**Results for crystals of space group P4/mmm: volume per atom and density**

For 18 crystals of space group P4/mmm, volume per atom and density were calculated with AM05 in SIESTA and are given in the table. The mean atomic mass was derived from the formula alone.

```
crystal,volume per atom (Å³),density (g/cm³),mean atomic mass (u)
Na2BrCl,25.33,2.6,40.33
Rb2CdPbCl6,33.01,3.5,70.32
TiAl,15.85,3.9,37.42
Rb2CdPbBr6,38.22,4.2,97.00
Rb2CdPbI6,47.00,4.4,125.19
Rb2CdPbF6,20.32,4.9,60.45
MgZr2As3Cl,21.67,5.1,66.71
BaSrZr2O6,14.41,5.8,50.34
Ba2TaAlO6,12.79,7.5,57.86
Pb2TeS,30.43,7.8,143.51
NbAlCo2,12.47,7.9,59.44
CaSnPb2,28.55,8.3,143.30
NbSnPb2O6,13.90,8.6,72.20
Fe4Co3Pt,11.56,10.7,74.41
CuRh,12.52,11.0,83.23
TaMoC2,10.54,11.8,75.23
Hf2CN,11.80,13.5,95.75
PtRu,14.11,17.4,148.07
```

A tendency showed between volume per atom and density: as one rose, the other mostly fell. Against this tendency, Pb2TeS had a larger volume per atom than TiAl (30.43 Å³ and 15.85 Å³) but a higher density (7.8 g/cm³ and 3.9 g/cm³). Compared with TiAl, the crystal Pb2TeS had the larger volume per atom and still the higher density. This followed from density being mean atomic mass over volume per atom: the atoms of Pb2TeS averaged 143.51 u and those of TiAl 37.42 u. At the top of the range in volume per atom stood Rb2CdPbI6 with 47.00 Å³, and at the bottom TaMoC2 with 10.54 Å³. NbSnPb2O6 and PtRu had nearly the same volume per atom (13.90 Å³ and 14.11 Å³) but clearly different density: 8.6 g/cm³ against 17.4 g/cm³. Of the crystals listed, 4 contain cadmium. Their mean volume per atom was 34.64 Å³, that of the others 16.85 Å³.